## Crystals with the Heusler structure: mean nearest-neighbour distance, elastic constant C44, elastic constant C11 and Poisson's ratio

Below are the mean nearest-neighbour distance, elastic constant C44, elastic constant C11 and Poisson's ratio of 10 crystals with the Heusler structure, as calculated using MACE-MPA-0 in MACE.

```json
[
  {"crystal": "ZrAlCu2", "mean nearest-neighbour distance (Å)": 2.704, "C44 (GPa)": 78.48, "C11 (GPa)": 186, "Poisson's ratio": 0.31},
  {"crystal": "LiMg2Ga", "mean nearest-neighbour distance (Å)": 2.886, "C44 (GPa)": 36.58, "C11 (GPa)": 39, "Poisson's ratio": 0.28},
  {"crystal": "V2CrFe", "mean nearest-neighbour distance (Å)": 2.505, "C44 (GPa)": 91.97, "C11 (GPa)": 392, "Poisson's ratio": 0.32},
  {"crystal": "MnNi2Sb", "mean nearest-neighbour distance (Å)": 2.637, "C44 (GPa)": 63.38, "C11 (GPa)": 141, "Poisson's ratio": 0.40},
  {"crystal": "RbLi2Sb", "mean nearest-neighbour distance (Å)": 3.192, "C44 (GPa)": 4.03, "C11 (GPa)": 55, "Poisson's ratio": 0.36},
  {"crystal": "NbAlFe2", "mean nearest-neighbour distance (Å)": 2.566, "C44 (GPa)": 144.43, "C11 (GPa)": 374, "Poisson's ratio": 0.27},
  {"crystal": "AlFe2W", "mean nearest-neighbour distance (Å)": 2.527, "C44 (GPa)": 138.36, "C11 (GPa)": 334, "Poisson's ratio": 0.31},
  {"crystal": "Ca2LiIn", "mean nearest-neighbour distance (Å)": 3.362, "C44 (GPa)": 25.06, "C11 (GPa)": 40, "Poisson's ratio": 0.21},
  {"crystal": "GdLuIn2", "mean nearest-neighbour distance (Å)": 3.254, "C44 (GPa)": 34.84, "C11 (GPa)": 58, "Poisson's ratio": 0.41},
  {"crystal": "ZnCo2As", "mean nearest-neighbour distance (Å)": 2.509, "C44 (GPa)": 40.58, "C11 (GPa)": 200, "Poisson's ratio": 0.42}
]
```

The data suggest that the mean nearest-neighbour distance is generally smaller for crystals with a higher elastic constant C11. NbAlFe2 and ZnCo2As are an exception: the elastic constant C11 of NbAlFe2 is higher (374 GPa against 200 GPa), but its mean nearest-neighbour distance of 2.566 Å is larger than that of ZnCo2As (2.509 Å). The largest mean nearest-neighbour distance belongs to Ca2LiIn (3.362 Å) and the smallest to V2CrFe (2.505 Å).